**Films that contain oxygen: ionisation energy, minimum direct gap and electron affinity**

This table gives calculated values of the ionisation energy, minimum direct gap and electron affinity for 10 films that contain oxygen. All calculations were carried out with RPBE in Quantum ESPRESSO. The crystal structures had been relaxed with PBEsol before these calculations were carried out.

\begin{tabular}{lrrrrr}
\hline
crystal & crystal structure & film & ionisation energy (eV) & minimum direct gap (eV) & electron affinity (eV) \\
\hline
HfO2(100) & Pca2\_1 & 10.4 Å & 6.994 & 4.41 & 2.6 \\
ZrHfO4(110) & I4\_1/a & 5.4 Å & 5.013 & 2.90 & 2.1 \\
TiO2(110) & I4\_1/amd & 12.0 Å & 6.647 & 2.34 & 4.3 \\
SrCa2O3(001) & – & 14 Å, Sr at the surface & 2.763 & 1.69 & 1.1 \\
CaO(001) & – & 14 Å, Ca at the surface & 3.901 & 2.80 & 1.1 \\
Ag2O(111) & Pn-3m & 10.9 Å & 4.761 & 0.45 & 4.3 \\
Al2O3(11-20) & R-3 & 4.8 Å & 6.880 & 3.66 & 3.2 \\
NbNO(010) & P2\_1/c & 10.0 Å & 2.953 & 0.74 & 2.2 \\
Al3GaO6(0001) & – & 9 Å, Ga at the surface & 6.195 & 3.99 & 2.2 \\
Ca2MgO3(001) & – & 14 Å, Mg at the surface & 5.354 & 3.16 & 2.4 \\
\hline
\end{tabular}

Of the crystals in the table, HfO2(100) has the largest minimum direct gap (4.41 eV) and Ag2O(111) the smallest minimum direct gap (0.45 eV). As the ionisation energy becomes higher, the minimum direct gap mostly becomes larger too, with some exceptions. Compare TiO2(110) with ZrHfO4(110): TiO2(110) has the higher ionisation energy (6.647 eV against 5.013 eV) but the smaller minimum direct gap (2.34 eV against 2.90 eV).